Mean nearest-neighbour distance, maximum zone-centre phonon frequency without LO shift, minimum optical phonon frequency and formation energy of crystals of space group R3m

The table lists the mean nearest-neighbour distance, maximum zone-centre phonon frequency without LO shift, minimum optical phonon frequency and formation energy of 9 crystals of space group R3m, calculated with PET-OMat-S in UPET.

```
crystal,mean nearest-neighbour distance (Å),"max. phonon at Γ, no LO shift (cm⁻¹)",min. optical phonon at Γ (cm⁻¹),formation energy (eV/atom)
CdSiN2,1.849,1039.15,112.9,-0.1340
Mg5TeSeS3,2.519,378.89,34.4,-1.2393
Sc2AlGaN4,2.158,695.73,102.7,-1.2538
Ga2SbAs,2.544,239.10,49.2,-0.2066
Hg2SeS,2.626,225.47,23.9,-0.1518
In5Sb4As,2.812,193.53,20.3,-0.1254
ZnPbS2,2.489,293.11,32.8,-0.5317
HgPbTe2,2.958,118.91,12.5,-0.1830
Si3Sn,2.427,457.17,74.8,0.1428
```

Si3Sn has the highest formation energy in the table (0.1428 eV/atom), Sc2AlGaN4 the lowest formation energy (-1.2538 eV/atom). The maximum zone-centre phonon frequency without LO shift shows no clear dependence on the formation energy in these data.